### Table of density of states near the Fermi level and degree of spin polarisation near the Fermi level for crystals of three elements

I calculated the density of states near the Fermi level and degree of spin polarisation near the Fermi level of 10 crystals of three elements with PBE in CP2K, and the table below lists the results. The crystal structures were relaxed beforehand with LDA, not with the method used here. I did not calculate the mean atomic mass. It comes from the chemical formula alone.

| crystal | structure | DOS within 0.2 eV of the Fermi level (states/eV per atom) | mean atomic mass (u) | degree of spin polarisation (%) |
|---|---|---|---|---|
| TiVO4 | I-4m2 | 0.48 | 27 | 92 |
| Cr2CO | R-3m | 0.91 | 33 | 66 |
| Ti3V3C4 | P3m1 | 0.46 | 34 | 14 |
| ZrCr4N5 | I4/mmm | 0.66 | 37 | 60 |
| CoWAs | P4/nmm | 0.83 | 106 | 8 |
| VAlO3 | R3c | 0.62 | 25 | 100 |
| Mn2CO | R-3m | 0.37 | 34 | 31 |
| MoSnO4 | Cmmm | 0.32 | 46 | 85 |
| CoRuAs | P4/nmm | 0.87 | 78 | 24 |
| MnCrGa2 | Heusler | 0.55 | 62 | 54 |

I see the mean atomic mass and the degree of spin polarisation near the Fermi level moving in opposite directions in most cases: a crystal with a higher mean atomic mass usually has a lower degree of spin polarisation near the Fermi level. An exception I find is MnCrGa2, whose mean atomic mass (62 u) is higher than that of Ti3V3C4 (34 u) while its degree of spin polarisation near the Fermi level (54 %) is higher than that of Ti3V3C4 (14 %). MoSnO4 and Mn2CO likewise break the pattern. Of the two, MoSnO4 has the higher mean atomic mass, 46 u against 34 u for Mn2CO. Even so, the degree of spin polarisation near the Fermi level I obtained for MoSnO4, 85 %, is higher than the 31 % of Mn2CO. The 5 crystals that contain oxygen have a mean degree of spin polarisation near the Fermi level of 75 %, the others one of 32 %.